**Crystals that contain titanium: minimum direct gap, effective electron mass and effective hole mass**

Below are minimum direct gap, effective electron mass and effective hole mass of 10 crystals that contain titanium, calculated with LDA using CP2K. The calculations start from structures already relaxed with r2SCAN. The column of mean atomic mass is taken from the formulas alone.

| crystal | structure | minimum direct gap (eV) | electron mass (mₑ) | mean atomic mass (u) | hole mass (mₑ) |
|---|---|---|---|---|---|
| Zr3TiSe8 | Pmm2 | 0.6 | 5.070 | 79 | 0.254 |
| LaTiNO2 | Pmma | 0.7 | 0.482 | 47 | 0.392 |
| TiSnO3 | Amm2 | 1.9 | 1.086 | 43 | 0.463 |
| Ti2SnPb3O9 | P4mm | 2.0 | 0.748 | 65 | 0.581 |
| Na2La2Ti3O10 | I4/mmm | 2.2 | 0.553 | 37 | 1.579 |
| PbTiO3 | Amm2 | 2.3 | 0.836 | 61 | 0.445 |
| KLaTiO4 | P4/nmm | 2.4 | 0.780 | 41 | 3.988 |
| TiSnPb2O6 | I4mm | 2.5 | 0.305 | 68 | 0.589 |
| ZrTiPb2O6 | R3m | 2.7 | 1.312 | 65 | 0.621 |
| La2Ti2O7 | Cmc2_1 | 2.9 | 1.466 | 44 | 3.651 |

Across these crystals, knowing the effective electron mass says little about the mean atomic mass. The largest effective electron mass in the table belongs to Zr3TiSe8, at 5.070 mₑ, and the smallest to TiSnPb2O6, at 0.305 mₑ.